I calculated the volume per atom, shear modulus and formation energy for 17 crystals that contain zinc with PBEsol, using CP2K 2026.2, and list the results below.

```
crystal,structure,volume per atom (Å³),shear modulus (GPa),formation energy (eV/atom)
Sr3ZnO4,Pm-3m,15.525,60.3,-2.26
Zn2SeO,P-4m2,16.475,30.2,-0.93
Zn4TeSeS2,P3m1,22.438,28.0,-0.64
ZnSiN2,P3m1,10.522,92.5,-0.62
ZnCd3TeSe2S,Cm,27.756,17.4,-0.52
ZnCd4Te5,R3m,33.551,15.9,-0.50
ZnPbS2,R-3m,20.776,21.4,-0.49
LiZnAs,half-Heusler,17.246,42.8,-0.47
LiZnPSe4,I-4,24.387,12.6,-0.45
HfZn2Ga,P4/mmm,15.821,72.6,-0.41
Zn2Pt,antifluorite,16.992,18.1,-0.27
LiZnPTe4,I-4,30.630,10.6,-0.25
ZnCuP,half-Heusler,14.713,31.6,-0.08
ZnAg,CsCl type,15.232,28.6,-0.06
ZnGeN2,R-3m,9.760,88.1,0.09
ZnSnN2,P3m1,13.983,59.7,0.10
Zn2PbN2,P-3m1,13.930,50.7,0.28
```

The shear modulus is highest for ZnSiN2 and lowest for LiZnPTe4. On the whole, the shear modulus falls as the volume per atom rises, though not for every pair.

LiZnAs and ZnAg go against this: LiZnAs has the larger volume per atom of the two (17.246 Å³ against 15.232 Å³), yet its shear modulus is higher (42.8 GPa against 28.6 GPa). The 4 crystals that contain nitrogen have a mean shear modulus of 72.8 GPa, against 30.0 GPa for the others.